This table holds 11 crystals of three elements. Its columns give the effective electron mass and minimum direct gap. All values came from LDA calculations in FLEUR MaX-R8.1. The crystal structures had been relaxed with PBEsol before these calculations.

| crystal | structure | electron mass (mₑ) | minimum direct gap (eV) |
|---|---|---|---|
| Li2PdH4 | I4/mmm | 0.33 | 1.984 |
| NaAlTe2 | I4/mcm | 0.28 | 1.165 |
| Sc2ZnO4 | spinel | 0.43 | 2.939 |
| CdPbTe2 | P-4m2 | 0.23 | 1.084 |
| Li4AsH | I4_1/a | 0.30 | 1.356 |
| Zr2SN2 | P-3m1 | 0.42 | 1.551 |
| Y2InN3 | P-3m1 | 0.42 | 1.900 |
| CaSb2O6 | P-31m | 0.39 | 3.040 |
| Zn3SnO4 | Cm | 0.63 | 1.494 |
| LiYO2 | P6_3/mmc | 0.50 | 3.325 |
| CdSnO3 | R3c | 0.15 | 0.693 |

The effective electron mass ranged from 0.15 mₑ for CdSnO3 to 0.63 mₑ for Zn3SnO4. We saw a tendency in the table. Where the effective electron mass was larger, the minimum direct gap was mostly larger too. Compare Zn3SnO4 with CaSb2O6. The effective electron mass of Zn3SnO4 was 0.63 mₑ, that of CaSb2O6 was 0.39 mₑ. The minimum direct gap came to 1.494 eV and 3.040 eV. So the minimum direct gap of Zn3SnO4 was smaller, against the tendency.